**Calculated maximum atomic spin moment and band gap of crystals that contain fluorine**

For 16 crystals that contain fluorine, the maximum atomic spin moment and band gap were calculated with PBE+U using VASP 6.6.1, and the results are collected in the following table. Prior to the calculations reported here, each structure was relaxed with PBEsol. No calculation is needed for the mean atomic mass, which is given by the formula.

```
crystal                    mean atomic mass (u)  max. spin moment of an atom (μB)  band gap (eV)
CsMnF3 (cubic perovskite)                  49.0                              4.70           5.15
NaMnF3 (cubic perovskite)                  27.0                              4.68           2.89
LiMnF3 (cubic perovskite)                  23.8                              4.68           2.67
CoF2 (rutile)                              32.3                              2.80           3.82
KMnF3 (cubic perovskite)                   30.2                              4.69           4.23
NaLiCr2F8 (Immm)                           23.8                              2.95           3.28
NaTlNiF4 (I4mm)                            51.7                              1.88           3.61
Mn3NiF8 (P2/m)                             31.3                              4.66           3.26
MnNiF4 (Cmmm)                              31.6                              4.69           3.34
RbMnF3 (cubic perovskite)                  39.5                              4.69           4.59
Mn3FeF8 (P2/m)                             31.1                              4.66           2.97
MnTlF4 (P-43m)                             55.9                              4.13           0.00
NiF2 (rutile)                              32.2                              1.87           5.44
MgCoF4 (Cmmm)                              26.5                              2.82           3.88
MnF2 (rutile)                              31.0                              4.68           3.76
Mn3CuF8 (P2/m)                             31.7                              4.66           0.20
```

Among these crystals, the largest band gap belongs to NiF2 (5.44 eV) and the smallest band gap to MnTlF4 (0.00 eV). No clear relation between mean atomic mass and band gap appears in this table. The band gap increases steadily through LiMnF3 2.67 eV, NaMnF3 2.89 eV, KMnF3 4.23 eV, RbMnF3 4.59 eV, CsMnF3 5.15 eV, where a single element descends its group.